Computed band gaps: crystals of space group P-1

For this exercise we took 7 crystals of space group P-1 and calculated their band gaps with TPSS, using VASP 6.6.1. The results are in the table. As a first step, done beforehand, the crystal structures had been relaxed with PBEsol. The mean atomic mass depended only on the formula, so it was not part of the calculated results.

| crystal | band gap (eV) | mean atomic mass (u) |
|---|---|---|
| MnCuO2 | 0.77 | 37.62 |
| In8SiGeO16 | 1.26 | 49.05 |
| PdPt3Se4S4 | 0.72 | 94.65 |
| WMo3 | 0.00 | 117.92 |
| Pd3PtSe4S4 | 0.00 | 79.87 |
| NaMnO2 | 1.60 | 27.48 |
| Ir2WMoO8 | 0.00 | 66.02 |

The mean atomic mass and the band gap tended to move in opposite directions. Crystals whose mean atomic mass was higher mostly had a band gap that was smaller. The trend breaks for PdPt3Se4S4 and Ir2WMoO8. Although the mean atomic mass of PdPt3Se4S4 is higher (94.65 u, compared with 66.02 u for Ir2WMoO8), the band gap of PdPt3Se4S4 is larger (0.72 eV, compared with 0.00 eV). We split the table into two groups. The 4 crystals that contain oxygen had a mean band gap of 0.91 eV, and the rest had a mean of 0.24 eV.